The transverse speed of sound and bulk modulus of the 9 crystals of space group C2/m in the following table are calculated values, obtained with PBEsol as implemented in the unnamed plane-wave code.

```
crystal	transverse speed of sound (km/s)	bulk modulus (GPa)
Sc4AlGaN6	5.5	217
NbWSi4	4.6	206
Ce3TiO8	2.6	200
Ca2Ge3O8	3.6	141
MgSb2O6	2.9	103
InCu7O4	1.1	90
Mg6Te5Se	2.7	52
GeSn2Se4	1.7	47
MnH4Cl2O2	1.7	20
```

There is a general tendency for the bulk modulus to be higher in crystals whose transverse speed of sound is higher. This is not without exceptions. MgSb2O6, whose transverse speed of sound of 2.9 km/s is higher than that of Ce3TiO8 (2.6 km/s), has a bulk modulus of 103 GPa, which is lower than the 200 GPa of Ce3TiO8. At one end of the range stands Sc4AlGaN6, whose bulk modulus of 217 GPa is the highest in the table, and at the other end MnH4Cl2O2, with 20 GPa.